# Lattice parameter a, density and transverse speed of sound of crystals of the Cu3Au type, as calculated

Let's start with the table. It holds the lattice parameter a, density and transverse speed of sound of 11 crystals of the Cu3Au type, all computed with PET-MAD-S 1.6 in UPET.

| crystal | a (Å) | density (g/cm³) | transverse speed of sound (km/s) |
|---|---|---|---|
| TaIr3 | 3.903 | 21.2 | 3.14 |
| Al3Ag | 4.008 | 4.9 | 2.71 |
| ZnPt3 | 3.895 | 18.3 | 1.93 |
| InPt3 | 4.015 | 18.0 | 1.89 |
| Al3In | 4.180 | 4.5 | 1.83 |
| ThY3 | 5.065 | 6.4 | 1.71 |
| AuPd3 | 3.970 | 13.7 | 1.67 |
| Au3Pt | 4.093 | 19.0 | 1.31 |
| Au3Pd | 4.088 | 16.9 | 1.30 |
| YSn3 | 4.699 | 7.1 | 1.18 |
| NaPb3 | 4.897 | 9.1 | 1.14 |

The transverse speed of sound spans from 1.14 km/s for NaPb3 up to 3.14 km/s for TaIr3. The transverse speed of sound and the lattice parameter a mostly pull in opposite directions here. Where the transverse speed of sound is higher, the lattice parameter a is usually smaller. ThY3 and Au3Pd go against the trend. ThY3 has the higher transverse speed of sound of the two (1.71 km/s versus 1.30 km/s), but its lattice parameter a of 5.065 Å is larger than the 4.088 Å we get for Au3Pd.